Here are 12 films that contain nickel with their surface energy and work function. Every value comes from an LDA calculation run in CP2K 2026.2.

```
crystal          crystal structure    film  surface energy (J/m²)  work function (eV)
NiCu(11-20)                   R-3m   5.0 Å                  2.668               4.865
NiGe(11-20)                   R-3m   8.4 Å                  1.022               4.589
ZnNi2Cu(110)               Heusler   6.0 Å                  2.246               5.178
Ni2SiGe(010)                P2_1/m   5.0 Å                  2.067               4.633
TlNi2S2(101)                I4/mmm   7.1 Å                  0.664               4.939
NiTe(11-20)              NiAs type   4.0 Å                  0.585               4.412
Co2NiSi6(10-10)              P-3m1   9.7 Å                  2.276               5.095
Al2NiCu(110)                P4/mmm   8.2 Å                  1.609               4.862
Al2CoNi(110)                P4/mmm   7.9 Å                  2.186               4.926
NiSb2(010)                    Pnnm   6.3 Å                  1.157               4.592
NiS(11-20)                     R3m  14.1 Å                  1.038               5.228
ZrNiSn(110)           half-Heusler  10.7 Å                  2.251               4.308
```

In this set, the work function does not follow the surface energy in any obvious way. Among the 3 crystals that contain copper, the mean surface energy is 2.174 J/m². The remaining crystals average 1.472 J/m².